We calculated the minimum direct gaps of 9 crystals that contain oxygen using PBE as implemented in GPAW, and the results are collected in the following table. The crystal structures used in these calculations had previously been relaxed at the PBEsol level. The mean atomic mass given in the table follows from the composition alone and does not depend on the calculations.

| crystal | structure | minimum direct gap (eV) | mean atomic mass (u) |
|---|---|---|---|
| Li2CO3 | C2/c | 5.2 | 12 |
| TiSi2O6 | C2 | 4.4 | 22 |
| KLiNb2O6 | R32 | 2.0 | 33 |
| SrTiO3 | I4/mcm | 2.0 | 37 |
| YNbO4 | P2_1 | 2.9 | 41 |
| Al2In2S5O | C2 | 0.8 | 46 |
| Sr2SO | P4/mmm | 2.2 | 56 |
| AlBiO3 | I4/mcm | 1.7 | 57 |
| WO3 | P4/nmm | 0.6 | 58 |

The largest minimum direct gap in the table is found for Li2CO3, at 5.2 eV, and the smallest for WO3, at 0.6 eV. The mean atomic mass tends to decrease as the minimum direct gap increases, so that crystals whose minimum direct gap is larger mostly show a lower mean atomic mass. Not all pairs follow the trend. For YNbO4, the minimum direct gap is larger than for KLiNb2O6 (2.9 eV against 2.0 eV), while the mean atomic mass of YNbO4 (41 u) is higher than that of KLiNb2O6 (33 u).